The table below covers 8 point defects in crystals that contain bismuth and gives the maximum shift of a host atom, maximum gap near the Fermi level and defect formation energy of each. r2SCAN+rVV10 calculations in the unnamed plane-wave code supply every value.

```
crystal     crystal structure                                             defect  max. shift of a host atom (Å)  max. gap near the Fermi level (eV)  defect formation energy (eV)
GeBi3SbSe7               P3m1                  Sb interstitial, cell of 37 atoms                           0.79                                0.24                          2.81
BiSb3Te5Se                R3m         Te vacancy (site 3 of 5), cell of 29 atoms                           0.24                                0.30                          1.55
GeBiSbTe4                 R3m                       Sb vacancy, cell of 27 atoms                           0.28                                0.35                          1.25
Ge2BiSbTe5                R3m         Ge vacancy (site 2 of 2), cell of 35 atoms                           0.34                                0.44                          0.40
GeBiSb3Se7               P3m1         Se vacancy (site 5 of 7), cell of 35 atoms                           0.40                                0.53                          1.52
GeBi2Te4                  R3m  Ge-on-Bi antisite (site 2 of 2), cell of 28 atoms                           0.26                                0.58                          0.52
GeBi4Te7                P-3m1  Ge-on-Bi antisite (site 1 of 2), cell of 36 atoms                           0.18                                0.68                          1.01
LaBiTeO2                 I4mm                Bi-on-La antisite, cell of 25 atoms                           0.06                                1.21                          5.71
```

The Bi-on-La antisite in LaBiTeO2 has the largest maximum gap near the Fermi level in the table, at 1.21 eV, and the Sb interstitial in GeBi3SbSe7 has the smallest, at 0.24 eV. The maximum shift of a host atom and the maximum gap near the Fermi level tend to move in opposite directions: a larger maximum shift of a host atom usually comes with a smaller maximum gap near the Fermi level. The tendency does not hold for the Se vacancy in GeBiSb3Se7 and the Te vacancy in BiSb3Te5Se. Although the Se vacancy in GeBiSb3Se7 has a larger maximum shift of a host atom (0.40 Å, against 0.24 Å for the Te vacancy in BiSb3Te5Se), its maximum gap near the Fermi level of 0.53 eV is larger than the 0.30 eV of the Te vacancy in BiSb3Te5Se. The mean maximum gap near the Fermi level is 0.37 eV among the 5 crystals that contain antimony and 0.82 eV among the others.

All defects are neutral. Their energies assume that atoms are exchanged with the pure elements.